**Point defects in crystals that contain indium, calculated defect formation energy and maximum shift of a host atom**

Calculated defect formation energy and maximum shift of a host atom for 17 point defects in crystals that contain indium. Method MACE-MPA-0, program MACE.

```
crystal        crystal structure                                                                   defect  defect formation energy (eV)  max. shift of a host atom (Å)
GaInN2                      P3m1                               Ga vacancy (site 1 of 3), cell of 35 atoms                          6.08                          0.472
In2Si2O7                    C2/m                                O vacancy (site 2 of 3), cell of 32 atoms                          5.48                          0.335
AlInO3                       R3c                                      In-on-Al antisite, cell of 40 atoms                          4.31                          0.191
AlGaIn2N4                     Pm                                        Al interstitial, cell of 33 atoms                          3.03                          0.879
Nb15In                     Pm-3m                               Nb vacancy (site 4 of 4), cell of 31 atoms                          2.60                          0.115
GaInAs2                     P3m1                               As vacancy (site 3 of 6), cell of 47 atoms                          2.40                          1.023
YSc2InN4                     R3m                       N vacancy (next to 3 In and 3 Y), cell of 31 atoms                          1.95                          0.059
In6SbAs2P3                 P-4m2                                      In-on-As antisite, cell of 24 atoms                          1.47                          0.121
InCuSe2                    I-42d                                      Cu-on-In antisite, cell of 32 atoms                          0.96                          0.195
Al2InBSb4                   Pmm2                                      Sb-on-Al antisite, cell of 32 atoms                          0.88                          0.253
Al3Ga2InAs2P4                 P1                        In-on-Al antisite (site 3 of 3), cell of 36 atoms                          0.75                          0.159
AlInSbN                      R3m                                        Al interstitial, cell of 29 atoms                          0.40                          1.663
InBiSbAs                     R3m                                      As-on-In antisite, cell of 28 atoms                         -0.17                          0.221
GaInP2                        Pm                        Ga-on-In antisite (site 1 of 3), cell of 24 atoms                         -0.33                          0.159
ZnIn2Se4                     I-4  O interstitial, −1% biaxial strain in the (001) plane, cell of 36 atoms                         -0.36                          0.592
AlGa2InP4                  P-4m2                                      Ga-on-In antisite, cell of 32 atoms                         -0.40                          0.134
Ga2InAs2N                   P3m1                                         O interstitial, cell of 25 atoms                         -1.08                          0.535
```

In this set, defect formation energy does not follow maximum shift of a host atom in any clear way. Mean maximum shift of a host atom: 0.722 Å for the 5 crystals that contain nitrogen, 0.291 Å for the others. Range of maximum shift of a host atom: from 0.059 Å for the N vacancy in YSc2InN4 to 1.663 Å for the Al interstitial in AlInSbN. All defects are neutral, and defect energies are given for exchange of atoms with the pure elements.